Results table: densities of states near the Fermi level of crystals of space group I4/mmm

Calculated with PBE in VASP 6.6.1, the densities of states near the Fermi level of 8 crystals of space group I4/mmm are collected in the table below. Structures used here had been relaxed beforehand with LDA. Unlike the other columns, the mean atomic mass is taken from the formula rather than calculated.

```
crystal      DOS within 0.2 eV of the Fermi level (states/eV per atom)  mean atomic mass (u)
Au                                                               0.276                196.97
ScZr2C3                                                          0.321                 43.91
YIr2Si2                                                          0.336                105.90
Nb4N3                                                            0.384                 59.09
Ba2GaFeO4F2                                                      0.401                 50.22
W4N3                                                             0.670                111.05
Ti2Ag                                                            0.724                 67.87
Mo4N3                                                            0.871                 60.83
```

The highest density of states near the Fermi level in the table belongs to Mo4N3 (0.871 states/eV per atom), the lowest to Au (0.276 states/eV per atom). Across these crystals, mean atomic mass shows no clear dependence on density of states near the Fermi level.